The mean nearest-neighbour distance, elastic constant C44 and band gap of 10 crystals of three elements were calculated with SCAN. The program was VASP. The results are in the table.

```
crystal          structure  mean nearest-neighbour distance (Å)  C44 (GPa)  band gap (eV)
Ba3SeS2              P-6m2                                3.221       25.4          2.455
La3PbC               Pm-3m                                2.826       38.3          0.000
NaLi2As            Heusler                                2.762       29.7          1.651
Y3PbC                Pm-3m                                2.653       57.8          0.000
ZrPtGe        half-Heusler                                2.652       89.2          1.513
Al4Sb3As             I-42m                                2.554       44.7          1.296
Al2SbAs              P-4m2                                2.533       47.9          0.970
Al4SbAs3             P-43m                                2.496       53.0          1.007
Al4As3P              P-43m                                2.413       60.5          1.649
ZrSnO3    cubic perovskite                                2.242       60.7          2.082
```

As a rule, the elastic constant C44 is lower in the crystals whose mean nearest-neighbour distance is larger. The rule is not strict. The trend fails for ZrPtGe and Al4SbAs3. Their mean nearest-neighbour distance values are 2.652 Å and 2.496 Å. Their elastic constant C44 values are 89.2 GPa and 53.0 GPa. The elastic constant C44 of ZrPtGe is higher, although its mean nearest-neighbour distance is larger.

Compare Y3PbC and Al4Sb3As as well. The mean nearest-neighbour distance is 2.653 Å for Y3PbC and 2.554 Å for Al4Sb3As. The larger mean nearest-neighbour distance thus belongs to Y3PbC. Even so, the elastic constant C44 of Y3PbC (57.8 GPa) is higher than that of Al4Sb3As (44.7 GPa). Y3PbC and ZrPtGe have nearly the same mean nearest-neighbour distance, 2.653 Å and 2.652 Å. Their elastic constant C44 differs clearly: 57.8 GPa against 89.2 GPa.